Results for crystals that contain tungsten, effective hole mass and band gap

For 11 crystals that contain tungsten I computed the effective hole mass and band gap with optB88-vdW in CP2K, and the results are collected in the table below. Before these calculations, all structures had been relaxed with PBE+D3(BJ).

```
crystal    structure  hole mass (mₑ)  band gap (eV)
W2Te3Se        P-6m2             0.6          0.401
W3MoS8          Imm2             0.6          0.841
WMoS4          P-6m2             0.7          0.809
WMoS4           Pmma             0.7          0.762
WMo2Se3S3         Cm             0.7          0.728
WMo2Se4S2         Cm             0.8          0.819
WMoSe4          C2/m             0.9          0.796
WMoSe4          Pmmn             0.9          0.797
W2Mo2Se7S       P3m1             1.0          0.529
WMoTe4            Cm             1.2          0.840
W2TeS3          Imm2             1.3          0.374
```

For the 3 crystals that contain tellurium, the mean effective hole mass is 1.0 mₑ. The rest of the table averages 0.8 mₑ. Sorting by effective hole mass tells little about the band gap here, as the two do not appear to be related.